This table holds the calculated volume per atom and density of 16 crystals of space group P3m1. The calculations were done in LAMMPS at the Tersoff level. No calculation is involved in the mean atomic mass. It is fixed by the formula.

| crystal | mean atomic mass (u) | volume per atom (Å³) | density (g/cm³) |
|---|---|---|---|
| SiGe15 | 69.8 | 22.45 | 5.166 |
| SiGe11 | 68.9 | 22.39 | 5.111 |
| SiGe5 | 65.2 | 22.16 | 4.886 |
| SiGe3 | 61.5 | 21.94 | 4.655 |
| SiGe2 | 57.8 | 21.71 | 4.420 |
| Si5Ge7 | 54.1 | 21.49 | 4.178 |
| SiGe | 50.4 | 21.27 | 3.930 |
| Si5Ge3 | 44.8 | 20.95 | 3.550 |
| Si2Ge | 42.9 | 20.85 | 3.420 |
| Si3Ge | 39.2 | 20.64 | 3.155 |
| Si5Ge | 35.5 | 20.44 | 2.885 |
| Si15Ge | 30.9 | 20.18 | 2.539 |
| Si7C | 26.1 | 17.46 | 2.480 |
| Si2C | 22.7 | 12.93 | 2.918 |
| Si5C3 | 22.1 | 12.13 | 3.019 |
| Si7C5 | 21.4 | 11.64 | 3.051 |

Ordering the table by mean atomic mass also orders it by volume per atom, with no exceptions. The mean volume per atom is 13.54 Å³ for the 4 crystals that contain carbon and 21.37 Å³ for all others. Looking at the volume per atom column, the values range from 11.64 Å³ for Si7C5 up to 22.45 Å³ for SiGe15.